Films that contain aluminium: ionisation energy, electron affinity and band gap

Below are 6 films that contain aluminium. The ionisation energy, electron affinity and band gap shown for them are WC results from PySCF. All structures had already been relaxed with PBEsol. The values here were calculated on those structures.

| crystal | crystal structure | film | ionisation energy (eV) | electron affinity (eV) | band gap (eV) |
|---|---|---|---|---|---|
| AlCuTe2(110) | I-42d | 4.2 Å | 5.119 | 3.4 | 1.7 |
| Al2SbP(11-20) | R3m | 8.2 Å | 5.240 | 4.4 | 0.8 |
| AlInAsP(11-20) | P3m1 | 6.1 Å | 5.433 | 4.4 | 1.0 |
| Al2AsP(100) | Pmn2_1 | 7.9 Å | 5.522 | 4.3 | 1.2 |
| AlP(11-20) | wurtzite | 3.9 Å | 6.077 | 3.9 | 2.2 |
| Al2S3(0001) | R-3c | 5.4 Å | 6.174 | 4.2 | 2.0 |

In the table, AlP(11-20) has the largest band gap. That value is 2.2 eV. At the other end sits Al2SbP(11-20), with 0.8 eV. Now compare the band gap with the electron affinity. Crystals whose band gap is larger mostly have a smaller electron affinity. This is a tendency, not a strict rule. Compare AlP(11-20) with AlCuTe2(110). The band gap is 2.2 eV for AlP(11-20) and 1.7 eV for AlCuTe2(110). The electron affinity is 3.9 eV for AlP(11-20) and 3.4 eV for AlCuTe2(110). So here the trend breaks, since the electron affinity of AlP(11-20) is larger.